Data set of crystals of space group C2 that contain bromine with band gap and formation energy

With PBEsol in Quantum ESPRESSO 7.5, the band gap and formation energy were calculated for 6 crystals of space group C2 that contain bromine. The table collects the results. The column for mean atomic mass comes straight from the formula of each crystal, not from the calculations.

```
crystal      mean atomic mass (u)  band gap (eV)  formation energy (eV/atom)
Cu2BrN                      55.25          0.000                      0.2166
CsRbTiI3Br3                 98.52          0.688                     −1.4962
CsRbZrI3Br3                103.33          1.816                     −1.6282
CsRbSnI3Br3                106.39          0.615                     −1.2456
Li6HS2Br                    18.67          3.046                     −1.0956
CsRbGeI3Br3                101.27          0.000                     −1.1278
```

Sorting by mean atomic mass brings out a trend: the formation energy is mostly lower where the mean atomic mass is higher, even if not in every case. Against this tendency, Cu2BrN has a higher mean atomic mass than Li6HS2Br (55.25 u against 18.67 u) but a higher formation energy (0.2166 eV/atom against −1.0956 eV/atom). The highest formation energy in the table belongs to Cu2BrN, at 0.2166 eV/atom, and the lowest to CsRbZrI3Br3, at −1.6282 eV/atom. Calculations of this kind do not show whether all of these crystals can be made. Some of them exist only on paper.